Computed effective electron mass and minimum direct gap of selected crystals of two elements

This table gives calculated values of the effective electron mass and minimum direct gap for 19 crystals of two elements. All calculations were carried out with r2SCAN in Quantum ESPRESSO. Each crystal structure was first relaxed with PBEsol, and the calculations were then performed on the relaxed structures.

\begin{tabular}{lrrr}
\hline
crystal & structure & electron mass (mₑ) & minimum direct gap (eV) \\
\hline
CaO2 & I4/mmm & 1.38 & 3.628 \\
TiO2 & P3\_221 & 1.21 & 4.122 \\
LiO & P6\_3/mmc & 0.88 & 2.711 \\
HfO2 & fluorite & 0.81 & 4.061 \\
Y2O3 & P-3m1 & 0.79 & 5.269 \\
HfO2 & P4\_2/nmc & 0.78 & 4.910 \\
NaO & P-62m & 0.71 & 2.843 \\
CsN3 & P4/mmm & 0.69 & 4.365 \\
RbN3 & P4/mmm & 0.63 & 4.169 \\
BeH2 & P3\_121 & 0.60 & 6.378 \\
SrO & rock salt & 0.51 & 3.897 \\
BeCl2 & P3\_121 & 0.44 & 7.404 \\
BaS & rock salt & 0.43 & 2.647 \\
CaS & rock salt & 0.41 & 3.662 \\
K2O & antifluorite & 0.41 & 2.736 \\
Li2S & antifluorite & 0.39 & 5.005 \\
RbBr & rock salt & 0.37 & 4.846 \\
SiC & P3m1 & 0.35 & 3.299 \\
AlP & zinc blende & 0.32 & 3.784 \\
\hline
\end{tabular}

In this table there is no clear relation between the minimum direct gap and the effective electron mass. The minimum direct gap hardly distinguishes LiO from K2O, with 2.711 eV against 2.736 eV. The effective electron mass, by contrast, is 0.88 mₑ for LiO and 0.41 mₑ for K2O. Of the crystals in the table, BeCl2 has the largest minimum direct gap (7.404 eV) and BaS the smallest minimum direct gap (2.647 eV).